I calculated the mean nearest-neighbour distance and surface energy of 14 films with (100) faces with MACE-MPA-0, using MACE, and the values are collected in the table below.

```
crystal          crystal structure    film  mean nearest-neighbour distance (Å)  surface energy (J/m²)
CoB(100)                      Pnma  10.2 Å                                 1.95                  2.610
Al3NiRu2(100)                 Cmmm   4.1 Å                                 2.54                  2.158
TiCrSi2(100)                  Imm2   4.4 Å                                 2.38                  1.891
ZrGe(100)                     Pnma  10.5 Å                                 2.67                  1.869
Co3Ag(100)                  I4/mmm   5.5 Å                                 2.55                  1.757
MnRuP2(100)                 Pmn2_1   4.4 Å                                 2.28                  1.547
CeGaNi2As(100)                I4mm   6.1 Å                                 2.47                  1.194
LaTiO3(100)                   Pnma  11.2 Å                                 2.06                  0.984
FeSeS(100)                  Pmn2_1   5.2 Å                                 2.18                  0.979
Al2GaP2N(100)                I-4m2   5.5 Å                                 2.10                  0.938
GeSnO4(100)                   Cmmm   6.5 Å                                 1.91                  0.808
BaMgGe(100)                 P4/nmm   9.3 Å                                 2.97                  0.659
CaGeBP(100)                 P4/nmm  10.0 Å                                 2.19                  0.577
Ga2AgAsSe2(100)              I-4m2   8.0 Å                                 2.47                  0.350
```

The mean nearest-neighbour distance ranges from 1.91 Å for GeSnO4(100) up to 2.97 Å for BaMgGe(100). There is no pattern I can make out linking surface energy to mean nearest-neighbour distance for these crystals.